Maximum atomic spin moment and gap between filled and empty levels of point defects in crystals that contain silicon

The table lists the maximum atomic spin moment and gap between filled and empty levels of 11 point defects in crystals that contain silicon. All values were calculated with PBE in VASP 6.6.1. The atomic positions and cells were relaxed with PBEsol before this step.

```
crystal,crystal structure,defect,max. spin moment of an atom (μB),gap between filled and empty levels (eV)
Sc2Si2O7,C2/m,25% Mg,0.166,0.00
TiSiO4,P2/c,12.5% N,0.529,0.59
LuScSi2O7,C2,"H interstitial, cell of 34 atoms",0.279,0.00
SiO2,Ima2,12.5% N,0.533,0.76
Tl2SiF6,Fm-3m,"Tl vacancy, cell of 35 atoms",0.444,0.00
Si2GeN4,P2_1/m,"Ge vacancy, cell of 27 atoms",0.679,0.00
SiGe,P3m1,"Ge vacancy (site 1 of 3), +1.5% biaxial strain in the (0001) plane, cell of 23 atoms",0.000,0.00
ZnSi2SnO7,C2,"Sb-doped, cell of 33 atoms",0.214,0.00
Y2Si2O7,C2/m,"Sb-doped, cell of 33 atoms",0.212,0.64
SiGe5,C222_1,"Mn-doped, cell of 24 atoms",3.126,0.00
Si3Ge3N8,Pm,6.25% C,0.365,0.56
```

The largest maximum atomic spin moment belongs to Mn-doped SiGe5, at 3.126 μB. The smallest maximum atomic spin moment belongs to the Ge vacancy in SiGe, at 0.000 μB. No consistent relation between the gap between filled and empty levels and the maximum atomic spin moment appears in this set.